Using CP2K at the LDA level, I obtained the band gap, volume per atom and density of 9 crystals with the spinel structure that contain oxygen, as listed below. I obtained the mean atomic mass from the formula of each crystal, not from the calculations.

| crystal | band gap (eV) | volume per atom (Å³) | mean atomic mass (u) | density (g/cm³) |
|---|---|---|---|---|
| In2CdO4 | 0.93 | 13.69 | 58 | 7.035 |
| ZnIn2O4 | 1.27 | 12.47 | 51 | 6.828 |
| MgSc2O4 | 3.89 | 11.59 | 25 | 3.647 |
| Sc2ZnO4 | 3.02 | 11.42 | 31 | 4.555 |
| Ga2CdO4 | 1.73 | 11.29 | 45 | 6.640 |
| ZnGa2O4 | 2.59 | 10.19 | 38 | 6.260 |
| MgAl2O4 | 5.32 | 9.28 | 20 | 3.638 |
| ZnAl2O4 | 4.18 | 9.19 | 26 | 4.734 |
| Al2CoO4 | 0.42 | 9.15 | 25 | 4.586 |

The volume per atom is largest for In2CdO4, with 13.69 Å³, and smallest for Al2CoO4, with 9.15 Å³. In most cases, the crystal with the larger volume per atom also has the higher mean atomic mass. I note an exception in MgSc2O4 and ZnGa2O4: MgSc2O4 has the larger volume per atom (11.59 Å³, against 10.19 Å³ for ZnGa2O4), while its mean atomic mass of 25 u is lower than the 38 u of ZnGa2O4. The mean volume per atom is 9.21 Å³ among the 3 crystals that contain aluminium and 11.78 Å³ among the others.

With LDA, volumes usually come out slightly smaller than measured, which makes the densities slightly too high.